The following table holds 7 films with (11-20) faces. For each of them the minimum direct gap, mean nearest-neighbour distance and ionisation energy were calculated with PBE, and the program used was VASP.

```
crystal              crystal structure                    film  minimum direct gap (eV)  mean nearest-neighbour distance (Å)  ionisation energy (eV)
CdHgTeSe(11-20)                      –  9 Å, Te at the surface                     1.16                                2.703                    5.37
Ga2In3Sb2As3(11-20)                R3m                   8.8 Å                     0.77                                2.612                    4.78
Ga5SbAs4(11-20)                    R3m                   6.2 Å                     0.49                                2.500                    4.92
AlGaSbP(11-20)                       –  8 Å, Sb at the surface                     1.18                                2.436                    5.06
Al5Ga5As6P4(11-20)                   –  10 Å, P at the surface                     1.02                                2.420                    5.27
TiSiC2(11-20)                   P6_3mc                   8.1 Å                     0.62                                1.889                    4.23
MgSiO3(11-20)                      R3c                   4.9 Å                     3.21                                1.786                    6.26
```

If we compare two crystals, the one with the higher ionisation energy will in most cases also have the larger minimum direct gap. CdHgTeSe(11-20) and AlGaSbP(11-20) go against this. Although CdHgTeSe(11-20) has the higher ionisation energy of the two (5.37 eV and 5.06 eV), its minimum direct gap of 1.16 eV is smaller than the 1.18 eV of AlGaSbP(11-20). Of the crystals in the table, 4 contain gallium. Their mean minimum direct gap is 0.86 eV, while that of the others is 1.66 eV.